Densities of states near the Fermi level of crystals of space group Imm2

Calculations with SCAN in VASP 6.6.1 give the densities of states near the Fermi level for the 12 crystals of space group Imm2 in the table below. We did not relax the structures with the same method: that step had already been done with r2SCAN. We include the mean atomic mass for reference. It comes from the chemical formula, not from the calculations.

| crystal | mean atomic mass (u) | DOS within 0.2 eV of the Fermi level (states/eV per atom) |
|---|---|---|
| Si5Ge2C3 | 32.2 | 0.11 |
| TiVMoN3 | 39.5 | 0.61 |
| Ti2Mo2CN | 52.3 | 0.75 |
| ZrNbSnPbO6 | 60.6 | 0.25 |
| GeSnC | 67.8 | 0.30 |
| SiGeSn | 73.1 | 0.05 |
| TaNbN2 | 75.5 | 0.05 |
| Zr3Ge4Sn2C | 81.4 | 0.19 |
| Bi3N5 | 87.1 | 0.33 |
| GeSn | 95.7 | 0.08 |
| Ag3Sn | 110.6 | 0.27 |
| InAu2Sb3 | 145.7 | 0.41 |

The 5 crystals that contain germanium have a mean density of states near the Fermi level of 0.15 states/eV per atom, the others one of 0.38 states/eV per atom. In this table, the mean atomic mass and the density of states near the Fermi level show no clear relation to each other.

These calculations say nothing about whether each crystal can be made. Several are known only on paper.